**Table of work function, density of states near the Fermi level and mean nearest-neighbour distance for films with (0001) faces that contain germanium**

Calculations with r2SCAN, performed in the unnamed plane-wave code, provide the work function, density of states near the Fermi level and mean nearest-neighbour distance of 6 films with (0001) faces that contain germanium, which are shown in the table.

```
crystal	crystal structure	film	work function (eV)	DOS within 0.2 eV of the Fermi level (states/eV per atom)	mean nearest-neighbour distance (Å)
TaAlGe(0001)	–	9 Å, Al at the surface	4.2	0.586	2.636
TaGe2(0001)	–	9 Å, Ge at the surface	4.4	0.546	2.573
TaSiGe(0001)	–	9 Å, Si at the surface	4.5	0.519	2.532
TaGeAs(0001)	–	9 Å, As at the surface	4.5	0.382	2.639
Cu3Ge(0001)	P6_3/mmc	12.5 Å	4.7	0.285	2.558
ZrFe6Ge4(0001)	R-3m	19.7 Å	5.1	0.461	2.534
```

Among the crystals in the table, TaAlGe(0001) has the highest density of states near the Fermi level, at 0.586 states/eV per atom, and Cu3Ge(0001) the lowest, at 0.285 states/eV per atom. Crystals with a higher density of states near the Fermi level tend to have a smaller work function, although the relation is not strict. A case that does not fit is that of ZrFe6Ge4(0001) and TaGeAs(0001). The density of states near the Fermi level is 0.461 states/eV per atom for ZrFe6Ge4(0001) and 0.382 states/eV per atom for TaGeAs(0001), and the work function is 5.1 eV and 4.5 eV, so the crystal with the higher density of states near the Fermi level here has the larger work function.